Defect formation energy, outward shift of the neighbours and maximum shift of a host atom of aluminium vacancies in crystals that contain antimony

This entry recorded the defect formation energy, outward shift of the neighbours and maximum shift of a host atom of 9 aluminium vacancies in crystals that contain antimony. All values were calculated at the r2SCAN level with the unnamed code.

```
crystal,crystal structure,defect,defect formation energy (eV),mean outward shift of neighbours (Å),max. shift of a host atom (Å)
AlGaSbP,R3m,"Al vacancy, −2.25% biaxial strain in the (0001) plane, cell of 27 atoms",1.3,-0.346,0.44
Al6Sb3AsP2,Pmm2,"Al vacancy (site 1 of 6), cell of 23 atoms",4.7,0.075,0.12
AlBSb2,R3m,"Al vacancy, cell of 27 atoms",1.1,-0.314,0.41
AlGaIn2Sb4,Cm,"Al vacancy, cell of 31 atoms",2.8,-0.261,0.34
Al4Ga2Sb5As,P3m1,"Al vacancy (site 2 of 4), cell of 35 atoms",2.7,-0.254,0.26
Al6InSb7,R3m,"Al vacancy (site 6 of 6), cell of 41 atoms",3.0,-0.191,0.26
Ti5AlSb2,I4/mcm,"Al vacancy, cell of 31 atoms",3.4,-0.024,0.04
Al3In3Sb2AsP3,Pmm2,"Al vacancy (next to 3 P and 1 Sb), cell of 47 atoms",2.4,-0.503,2.19
Al3GaSbN3,–,"Al vacancy (site 3 of 3), sheet, cell of 31 atoms",7.7,0.200,0.61
```

A larger outward shift of the neighbours mostly went together with a higher defect formation energy. An exception was the Al vacancy in AlBSb2: its outward shift of the neighbours of -0.314 Å was larger than the -0.503 Å of the Al vacancy in Al3In3Sb2AsP3, yet its defect formation energy, 1.1 eV, was lower than that of the Al vacancy in Al3In3Sb2AsP3, 2.4 eV. Of the crystals listed, the Al vacancy in Al3GaSbN3 had the largest outward shift of the neighbours, 0.200 Å, and the Al vacancy in Al3In3Sb2AsP3 had the smallest outward shift of the neighbours, -0.503 Å. For the 3 crystals that contain indium, the mean outward shift of the neighbours came to -0.318 Å. The remaining crystals averaged -0.111 Å.

The defects were taken as neutral, and their energies were given for atoms exchanged with the pure elements.